This table holds minimum direct gaps for 12 crystals of two elements. The calculations used LDA as implemented in ABINIT 10.8.3. The structures were relaxed beforehand with PBEsol. The column with mean atomic mass needs no calculation. The formula fixes it.

| crystal | structure | minimum direct gap (eV) | mean atomic mass (u) |
|---|---|---|---|
| OsSi | P2_13 | 0.536 | 109 |
| CsH | rock salt | 1.881 | 67 |
| SrCl2 | fluorite | 5.143 | 53 |
| YN | P6_3/mmc | 0.840 | 51 |
| GeO2 | P3_121 | 3.347 | 35 |
| TiO2 | P4_2/mnm | 1.831 | 27 |
| TiO2 | P6_3/mmc | 3.293 | 27 |
| TiO2 | Pbcn | 2.694 | 27 |
| SiC | zinc blende | 4.526 | 20 |
| Si3N4 | P6_3/m | 4.377 | 20 |
| SiO2 | P3_121 | 5.917 | 20 |
| CO2 | P6_322 | 5.712 | 15 |

The largest minimum direct gap is found for SiO2 (5.917 eV), the smallest minimum direct gap for OsSi (0.536 eV). Where the mean atomic mass is higher, the minimum direct gap is usually smaller. Not all crystals follow this. SrCl2 has a higher mean atomic mass than TiO2 (P4_2/mnm), 53 u against 27 u. Its minimum direct gap, 5.143 eV, is still larger than the 1.831 eV of TiO2 (P4_2/mnm).